The table below gives the mean nearest-neighbour distance, minimum optical phonon frequency and maximum zone-centre phonon frequency without LO shift of 11 crystals that contain chromium, calculated with PET-OMat-S in UPET 0.3.1.

```
crystal    structure  mean nearest-neighbour distance (Å)  min. optical phonon at Γ (cm⁻¹)  max. phonon at Γ, no LO shift (cm⁻¹)
CrWO6           P2_1                                1.754                            50.48                                1022.2
Cr3TeO8           Pm                                1.927                           -60.02                                 701.6
Cr3GaN         Pm-3m                                2.072                            92.40                                 644.1
KLaCr2O6      P4/mmm                                2.079                            97.28                                 512.3
VCrCl2F6       Fm-3m                                2.184                            95.85                                 483.8
Zr4NbCrN6      P-3m1                                2.230                            90.29                                 522.1
Cr6SiSnB         P-6                                2.296                            27.33                                 655.0
Cr2AsP        Pmn2_1                                2.343                           146.72                                 397.1
Li2CrCoP2      P-4m2                                2.391                           192.36                                 388.7
CrAgSe2          R3m                                2.554                            38.56                                 258.5
CrNiSb         P-62m                                2.597                            50.86                                 234.6
```

As a rule, the crystals with a larger mean nearest-neighbour distance have a lower maximum zone-centre phonon frequency without LO shift, though the rule is not strict. Cr6SiSnB and KLaCr2O6 run against this: Cr6SiSnB has the larger mean nearest-neighbour distance (2.296 Å against 2.079 Å), yet its maximum zone-centre phonon frequency without LO shift is higher (655.0 cm⁻¹ against 512.3 cm⁻¹). Of all the crystals listed, CrNiSb has the largest mean nearest-neighbour distance (2.597 Å) and CrWO6 the smallest (1.754 Å). Read the negative entries in this phonon table as imaginary frequencies. Where one appears, the structure as given is not stable.